### Calculated maximum zone-centre phonon frequency without LO shift, minimum optical phonon frequency, volume per atom and density of states near the Fermi level of crystals that contain germanium

The following 9 crystals that contain germanium are listed with their maximum zone-centre phonon frequency without LO shift, minimum optical phonon frequency, volume per atom and density of states near the Fermi level, as calculated with LDA in the program CP2K 2026.2.

\begin{tabular}{lrrrrr}
\hline
crystal & structure & max. phonon at Γ, no LO shift (cm⁻¹) & min. optical phonon at Γ (cm⁻¹) & volume per atom (Å³) & DOS within 0.2 eV of the Fermi level (states/eV per atom) \\
\hline
Ge5Sn3 & P-43m & 250.1 & 57.0 & 25.9 & 0.05 \\
MoSiGe & I4mm & 367.0 & 198.3 & 13.8 & 0.12 \\
ZrSi2Ge2C & Imm2 & 747.4 & 89.1 & 18.6 & 0.14 \\
ZnSiGe2Te2 & R3m & 384.8 & 39.7 & 25.3 & 0.23 \\
In2Ge2Te5 & P-3m1 & 189.4 & 31.1 & 28.0 & 0.25 \\
ZnGeTe2 & R-3m & 167.5 & 44.5 & 23.7 & 0.31 \\
SiGe & I-4m2 & 251.8 & 108.1 & 16.3 & 0.35 \\
GePb6C & Pm & 664.8 & 18.0 & 26.2 & 0.42 \\
Ti2SiGe & Pmma & 416.9 & 92.7 & 16.5 & 0.47 \\
\hline
\end{tabular}

There is a tendency for the volume per atom to be smaller where the minimum optical phonon frequency is higher. The trend does not hold everywhere. Compared with ZnSiGe2Te2, Ge5Sn3 has a higher minimum optical phonon frequency (57.0 cm⁻¹ against 39.7 cm⁻¹), but its volume per atom is larger (25.9 Å³ against 25.3 Å³). The 5 crystals that contain silicon have a mean minimum optical phonon frequency of 105.6 cm⁻¹, compared with 37.6 cm⁻¹ for the others. The minimum optical phonon frequency ranges from 18.0 cm⁻¹ for GePb6C to 198.3 cm⁻¹ for MoSiGe.